# Computed maximum zone-centre phonon frequency without LO shift and mean nearest-neighbour distance of selected crystals of space group R-3m

Below are the maximum zone-centre phonon frequency without LO shift and mean nearest-neighbour distance of 13 crystals of space group R-3m. None of these values is measured: each was calculated with rev-vdW-DF2, using VASP.

```
crystal   max. phonon at Γ, no LO shift (cm⁻¹)  mean nearest-neighbour distance (Å)
SnPbI4                                  140.65                                 3.23
SnPbBr4                                 156.55                                 3.04
Sb4Se3                                  186.95                                 2.89
NiBr2                                   201.56                                 2.53
CdCl2                                   222.67                                 2.66
MnCl2                                   246.45                                 2.53
NaSbS2                                  252.69                                 2.81
As4Se3                                  261.37                                 2.65
FeCl2                                   273.77                                 2.45
SrMgI4                                  281.96                                 2.99
NaAl2As2                                324.41                                 2.58
BeTe                                    465.14                                 2.46
CuO2                                    474.64                                 1.94
```

SnPbI4 has the largest mean nearest-neighbour distance in the table, at 3.23 Å, whereas the smallest mean nearest-neighbour distance belongs to CuO2, at 1.94 Å. As the maximum zone-centre phonon frequency without LO shift becomes higher, the mean nearest-neighbour distance mostly becomes smaller, with some exceptions. The trend does not hold everywhere. Compare SrMgI4 and NiBr2, with a maximum zone-centre phonon frequency without LO shift of 281.96 cm⁻¹ and 201.56 cm⁻¹ respectively. Although SrMgI4 has the higher maximum zone-centre phonon frequency without LO shift, its mean nearest-neighbour distance of 2.99 Å is larger than the 2.53 Å found for NiBr2.